Computed change in volume per atom, density of states near the Fermi level, substitution energy and distance to the site's neighbours for a set of point defects in crystals that contain niobium

For 6 point defects in crystals that contain niobium, the table gives the change in volume per atom, density of states near the Fermi level, substitution energy and distance to the site's neighbours as calculated with PBEsol. The calculations were run in VASP.

| crystal | crystal structure | defect | change in volume (%) | DOS within 0.4 eV of the Fermi level (states/eV per atom) | substitution energy (eV) | mean distance to neighbours (Å) |
|---|---|---|---|---|---|---|
| Ta3Nb | Fm-3m | Ti-doped, cell of 32 atoms | -0.245 | 1.329 | 0.153 | 2.839 |
| Nb4NiSi | P4/mcc | Cu-doped, cell of 24 atoms | 0.326 | 0.871 | 0.814 | 2.591 |
| NbAl2Ru | I-4m2 | Ag-doped, cell of 32 atoms | 1.228 | 0.567 | 1.522 | 2.811 |
| Ta2NbIr | Heusler | W-doped, cell of 32 atoms | -0.123 | 0.551 | 0.434 | 2.757 |
| Nb2SnC | P6_3/mmc | As-doped, cell of 32 atoms | -1.207 | 0.473 | -0.262 | 3.043 |
| Ta4NbC5 | R-3m | Si-doped, cell of 40 atoms | 2.528 | 0.321 | 3.632 | 2.412 |

Looking at the substitution energy column, Si-doped Ta4NbC5 comes out on top with 3.632 eV and As-doped Nb2SnC at the bottom with -0.262 eV. The two orders agree completely: the crystals stand in the same sequence by substitution energy as by change in volume per atom.

Defect energies in this workflow are for neutral defects, where atoms are exchanged with the pure elements.